# Volume per atom and elastic constant C44 of crystals of space group R-3m

The table below lists the volume per atom and elastic constant C44 of 7 crystals of space group R-3m, all calculated with LDA in VASP 6.6.1.

| crystal | volume per atom (Å³) | C44 (GPa) |
|---|---|---|
| Mg3ZnO4 | 9.118 | 98 |
| SiGe | 20.880 | 53 |
| NaPF4 | 11.239 | 37 |
| NaAsF4 | 11.880 | 35 |
| AuPt | 15.692 | 35 |
| AlGaAu2O4 | 11.228 | 33 |
| LiAlSe2 | 17.899 | 32 |

Of all the crystals in the table, SiGe has the largest volume per atom, 20.880 Å³, and Mg3ZnO4 the smallest, 9.118 Å³. Sorting the crystals by elastic constant C44 leaves the volume per atom scattered, so within this table the two are not clearly related.